Computed volume per atom, elastic constant C33 and transverse speed of sound for crystals of space group P3m1

For 7 crystals of space group P3m1 I computed the volume per atom, elastic constant C33 and transverse speed of sound with PET-OMAD-S. The calculations were carried out in UPET 0.3.1, and the table summarizes the results.

```
crystal     volume per atom (Å³)  C33 (GPa)  transverse speed of sound (km/s)
MgSiN2                      10.9      320.8                               5.3
Y3Sc2InP6                   20.5      143.7                               3.2
Al2InBiAs2                  27.0      101.8                               1.9
RbGaSbH                     25.7       30.3                               1.9
Zn2CdTe3                    30.0       83.4                               1.8
MgCdTe2                     33.8       61.7                               1.6
MgCdHgSe3                   27.7       72.3                               1.5
```

I observe a general tendency for the transverse speed of sound to be lower in crystals whose volume per atom is larger, with some exceptions. The trend breaks down for Zn2CdTe3 relative to MgCdHgSe3. Its volume per atom is larger, at 30.0 Å³ against 27.7 Å³, but its transverse speed of sound is higher, at 1.8 km/s against 1.5 km/s. At 5.3 km/s, the transverse speed of sound of MgSiN2 is the highest in the table. The lowest transverse speed of sound, 1.5 km/s, belongs to MgCdHgSe3.